# Computed band gap, density and volume per atom of crystals that contain magnesium

The table lists 11 crystals that contain magnesium together with their band gap, density and volume per atom, calculated with PBE in the unnamed code. The mean atomic mass given in the table is not a result of the calculations but follows directly from the chemical formula.

```
crystal            mean atomic mass (u)  band gap (eV)  density (g/cm³)  volume per atom (Å³)
MgRe (Fd-3m)                      105.3            0.0            11.21                 15.59
Mg3CdSe4 (I4/mmm)                  62.7            0.3             4.80                 21.67
MgCd3S4 (P4/mmm)                   61.2            0.2             5.05                 20.12
Mg2Sn (Fm-3m)                      55.8            0.0             3.51                 26.39
Mg5Te2 (P4/mmm)                    53.8            0.0             3.43                 26.04
MgNb2O4 (Pmma)                     39.2            1.3             5.73                 11.34
Mg3SnN2 (I4/mmm)                   36.6            0.0             2.49                 24.38
Mg2ZnS3 (P31m)                     35.0            2.8             2.63                 22.13
MgS (NiAs type)                    28.2            3.4             2.60                 17.97
MgO (P3m1)                         20.2            3.5             2.74                 12.23
MgO (P4_132)                       20.2            1.8             1.71                 19.60
```

A mean band gap of 2.2 eV is found for the 3 crystals that contain oxygen, and one of 0.8 eV for the rest. Crystals with a larger band gap tend to have a lower mean atomic mass. A counterexample is provided by Mg3CdSe4 and Mg3SnN2. The band gap is 0.3 eV for Mg3CdSe4 and 0.0 eV for Mg3SnN2, so that of Mg3CdSe4 is larger. The mean atomic mass is 62.7 u for Mg3CdSe4 and 36.6 u for Mg3SnN2, so that of Mg3CdSe4 is higher. With PBE, calculated band gaps generally fall below the measured values. Measured volumes are usually a little smaller than those from PBE, and measured densities accordingly a little higher.